For 12 crystals of space group C2/m that contain tin we calculated the mean nearest-neighbour distance, bulk modulus and maximum zone-centre phonon frequency without LO shift with PBEsol, using the unnamed plane-wave code, and the results are collected in the table below.

```
crystal     mean nearest-neighbour distance (Å)  bulk modulus (GPa)  max. phonon at Γ, no LO shift (cm⁻¹)
SnPb3                                    3.3681                  49                                  95.0
SnPb3Te4                                 3.1777                  45                                 108.8
Sn5PbTe6                                 3.1357                  47                                 119.2
NiCuAg2Sn4                               2.6103                  88                                 213.1
Sn5PbS6                                  2.8507                  60                                 227.8
CdSn5S6                                  2.7685                  59                                 228.3
Co2NiCuSn4                               2.5381                 125                                 251.3
Al3Sn                                    2.8588                  66                                 308.1
TiMo2SnS8                                2.4139                  46                                 384.1
ZnSnO3                                   1.9573                 129                                 663.8
Sr4TiSnO8                                2.1046                 128                                 788.5
Al4SnO8                                  1.8267                 168                                 842.8
```

The mean nearest-neighbour distance and the maximum zone-centre phonon frequency without LO shift broadly move in opposite directions: a larger mean nearest-neighbour distance usually comes with a lower maximum zone-centre phonon frequency without LO shift. A counterexample is Al3Sn, whose mean nearest-neighbour distance (2.8588 Å) is larger than that of NiCuAg2Sn4 (2.6103 Å) but whose maximum zone-centre phonon frequency without LO shift (308.1 cm⁻¹) is higher than the value for NiCuAg2Sn4 (213.1 cm⁻¹).